For this part of the report we calculated the elastic constant C13, mean nearest-neighbour distance, minimum optical phonon frequency and elastic constant C11 of 10 crystals of space group P3m1 using MACE-MPA-0 in MACE 0.3.16, and the results are collected in the table.

```
crystal     C13 (GPa)  mean nearest-neighbour distance (Å)  min. optical phonon at Γ (cm⁻¹)  C11 (GPa)
NbVCN             201                               2.1283                           162.72     476.58
NbAlMo            138                               2.7317                           159.97     301.06
Al5InSbN5          71                               1.9926                            44.44     234.19
AlGa2As2N          60                               2.2139                            58.50     116.07
SrGeCO             49                               2.0765                            82.78     127.50
NbSi4Ge2C3         61                               2.0981                            25.57     218.89
GdScO3             93                               2.1778                           134.53     221.99
TiNbVN3           213                               2.0936                           121.13     428.92
CdCu3O4            87                               1.9952                            33.68     131.38
HfTa3C2O2         155                               2.2446                            42.01     370.00
```

The elastic constant C11 ranges from 116.07 GPa for AlGa2As2N up to 476.58 GPa for NbVCN. In general, the elastic constant C11 and the elastic constant C13 go up together, although not in every case. This does not hold for NbVCN and TiNbVN3, though: the elastic constant C11 of NbVCN is higher (476.58 GPa compared with 428.92 GPa), yet its elastic constant C13 is lower than that of TiNbVN3 (201 GPa compared with 213 GPa). We split the table into the 4 crystals that contain niobium and the others. The mean elastic constant C11 is 356.36 GPa for the first group and 200.19 GPa for the second.